Calculations with GPAW at the TASK level supply the band gaps of the 8 crystals that contain silicon assembled in the table. The structures had been optimised beforehand with HSE06, a different method from that of the present calculations. The mean atomic mass requires no calculation, since it is fixed by the formula of each crystal.

| crystal | structure | band gap (eV) | mean atomic mass (u) |
|---|---|---|---|
| Hf2SiGeO8 | I-4m2 | 6.86 | 48.8 |
| ZrSiO4 | I4_1/amd | 6.00 | 30.6 |
| SrSiO3 | cubic perovskite | 5.26 | 32.7 |
| CdSiP2 | I-42d | 2.11 | 50.6 |
| Zr2HfSiC4 | P3m1 | 1.31 | 54.6 |
| ZnSiSbAs | C2 | 1.19 | 72.5 |
| SiGe | P-3m1 | 1.05 | 50.4 |
| CuAgHgSiTe4 | I-4 | 0.55 | 113.8 |

CuAgHgSiTe4 has the smallest band gap in the table, 0.55 eV, whereas that of Hf2SiGeO8, 6.86 eV, is the largest. The data suggest that the band gap is generally smaller in crystals whose mean atomic mass is higher.

One pair that goes against it is Zr2HfSiC4 and SiGe. Although Zr2HfSiC4 has the higher mean atomic mass, 54.6 u compared with 50.4 u, its band gap of 1.31 eV is larger than the 1.05 eV of SiGe. The 3 crystals that contain oxygen have a mean band gap of 6.04 eV, compared with 1.24 eV for the remainder. Calculations such as these say nothing about whether all of the crystals can be made, and some remain purely hypothetical.